For 8 films with (100) faces we calculated the work function and density of states near the Fermi level with vdW-DF-cx, using SIESTA. The results are collected in the table below. Structural relaxation was done separately, with r2SCAN, ahead of the calculations reported here.

| crystal | crystal structure | film | work function (eV) | DOS within 0.2 eV of the Fermi level (states/eV per atom) |
|---|---|---|---|---|
| WMo(100) | C2/m | 8.9 Å | 4.41 | 0.82 |
| ZrNi2Si2(100) | I4/mmm | 9.3 Å | 4.40 | 0.71 |
| TiNiSiGe(100) | Pmn2_1 | 7.7 Å | 4.18 | 0.51 |
| NbAl3(100) | I4/mmm | 9.6 Å | 4.15 | 0.45 |
| Mg2Cu2SnSb(100) | Pmn2_1 | 8.7 Å | 4.04 | 0.37 |
| RuMo(100) | C2 | 14.0 Å | 4.01 | 1.06 |
| In2Ag(100) | I4/mcm | 10.2 Å | 3.79 | 0.45 |
| TiAl(100) | P4/nmm | 7.0 Å | 3.19 | 0.89 |

Comparing the density of states near the Fermi level column with the work function column, we find no clear pattern between the two. Of the crystals listed, RuMo(100) has the highest density of states near the Fermi level (1.06 states/eV per atom) and Mg2Cu2SnSb(100) has the lowest density of states near the Fermi level (0.37 states/eV per atom).